### Table of degree of spin polarisation near the Fermi level, lattice parameter c and lattice parameter b for crystals of space group Pmn2_1 that contain silicon

For 6 crystals of space group Pmn2_1 that contain silicon, the table gives degree of spin polarisation near the Fermi level, lattice parameter c and lattice parameter b as calculated with PBEsol in VASP.

```
crystal  degree of spin polarisation (%)   c (Å)  b (Å)
HfMnSi2                            51.64  4.9307  5.939
Mn2SiB                             51.01  4.4015  5.996
TiMnSi2                            46.22  4.7348  5.772
FeCuSi2                            17.16  5.8862  5.363
TiSiN                              13.46  5.0867  5.183
VNiSiGe                            13.21  4.8255  5.223
```

In most cases, the crystals with the larger lattice parameter b also have the higher degree of spin polarisation near the Fermi level. Against this tendency, Mn2SiB has a larger lattice parameter b than HfMnSi2 (5.996 Å against 5.939 Å) and yet a lower degree of spin polarisation near the Fermi level (51.01 % against 51.64 %). The mean degree of spin polarisation near the Fermi level is 49.62 % among the 3 crystals that contain manganese and 14.61 % among the rest. The degree of spin polarisation near the Fermi level is highest for HfMnSi2 and lowest for VNiSiGe, at 51.64 % and 13.21 %.